### Calculated band gaps of crystals with the zinc-blende structure

Calculations with RPBE in GPAW have given us the band gaps of 7 crystals with the zinc-blende structure, which are set out in the table below. Before these calculations, the crystal structures had been relaxed with PBEsol. No calculation stands behind the mean atomic mass, which we obtained from the formula of each crystal.

```
crystal  mean atomic mass (u)  band gap (eV)
BeTe                       68          3.055
MgTe                       76          2.508
InP                        73          0.838
BeS                        21          4.057
MgS                        28          3.584
BeSe                       44          3.796
ZnTe                       96          1.514
```

The band gap ranges from 0.838 eV for InP up to 4.057 eV for BeS. There is a general tendency for the mean atomic mass to be lower where the band gap is larger, even if not every crystal follows it. The comparison between MgTe and InP runs the other way. Although the band gap of MgTe is larger, at 2.508 eV against 0.838 eV, its mean atomic mass is higher, at 76 u against 73 u. If we group together the 3 crystals that contain beryllium, their mean band gap comes to 3.636 eV, while the other crystals average 2.111 eV. Along BeS 4.057 eV, BeSe 3.796 eV, BeTe 3.055 eV, where only one element is replaced by the next one down its group, each step brings a drop in the band gap.